**Point defects in crystals that contain indium, defect formation energy, outward shift of the neighbours and gap between filled and empty levels from calculation**

For 7 point defects in crystals that contain indium, defect formation energy, outward shift of the neighbours and gap between filled and empty levels were computed at the r2SCAN level using VASP 6.6.1 and are summarized in the table.

| crystal | crystal structure | defect | defect formation energy (eV) | mean outward shift of neighbours (Å) | gap between filled and empty levels (eV) |
|---|---|---|---|---|---|
| In5Sb2P3 | R3m | P vacancy (site 3 of 3), cell of 29 atoms | 2.766 | -0.18 | 0.00 |
| AlIn4As5 | Imm2 | Al-on-In antisite (site 1 of 2), cell of 30 atoms | -0.422 | -0.14 | 0.56 |
| AlGaIn2P4 | P3m1 | Al-on-In antisite (site 1 of 2), cell of 32 atoms | -0.851 | -0.13 | 1.29 |
| ScInN2 | Pmmn | N vacancy (next to 4 In and 2 Sc), cell of 31 atoms | 2.874 | 0.00 | 0.00 |
| AlGa3In2As6 | Cm | As-on-In antisite (site 2 of 2), cell of 24 atoms | 1.944 | 0.01 | 0.17 |
| Al2GaInO6 | R3 | Ga-on-Al antisite (site 2 of 2), cell of 40 atoms | 3.058 | 0.05 | 3.88 |
| InAlN2 | P3m1 | In vacancy (site 1 of 3), cell of 35 atoms | 5.767 | 0.06 | 0.26 |

- The In vacancy in InAlN2 has the highest defect formation energy in the table (5.767 eV), and the Al-on-In antisite in AlGaIn2P4 has the lowest defect formation energy (-0.851 eV).
- A larger outward shift of the neighbours is mostly accompanied by a higher defect formation energy.
- For the Al-on-In antisite in AlGaIn2P4 and the P vacancy in In5Sb2P3 the trend does not hold: the Al-on-In antisite in AlGaIn2P4 has the larger outward shift of the neighbours (-0.13 Å, -0.18 Å for the P vacancy in In5Sb2P3), and its defect formation energy of -0.851 eV is lower than the 2.766 eV of the P vacancy in In5Sb2P3.

Defects are treated in the neutral charge state. Formation energies are given relative to the pure elements as reservoirs.